The table lists the maximum atomic spin moment and gap between filled and empty levels of 11 point defects in crystals that contain zirconium. We calculate all values with r2SCAN in VASP 6.6.1.

| crystal | crystal structure | defect | max. spin moment of an atom (μB) | gap between filled and empty levels (eV) |
|---|---|---|---|---|
| ZrSn2S6 | – | 8.33% P, sheet | 0.3 | 0.75 |
| ZrTi2Pb3O9 | Pm | 5.56% N | 0.5 | 0.46 |
| ZrO2 | Pca2_1 | 25% Ca | 0.6 | 0.00 |
| Mg2Zr3O8 | P6_3mc | Mg-on-Zr antisite, cell of 26 atoms | 0.7 | 1.21 |
| La4Zr3HfO14 | R-3m | F-doped, cell of 44 atoms | 0.2 | 1.02 |
| ZrTiPb2O6 | Pmm2 | 8.33% F | 0.8 | 0.05 |
| Ba2ZrTiO6 | Fm-3m | N-doped, cell of 40 atoms | 0.5 | 0.00 |
| Zr3Si3N8 | R3 | N vacancy (next to 1 Si), cell of 27 atoms | 0.2 | 0.80 |
| ZrPtSe2S2 | – | 8.33% I, sheet | 0.2 | 0.42 |
| Zr3HfO8 | I-42m | 8.33% Y | 0.1 | 0.00 |
| Sr2ZrTiO6 | I4/m | Sr vacancy, cell of 29 atoms | 0.1 | 0.00 |

We find no clear trend linking the maximum atomic spin moment to the gap between filled and empty levels across these crystals.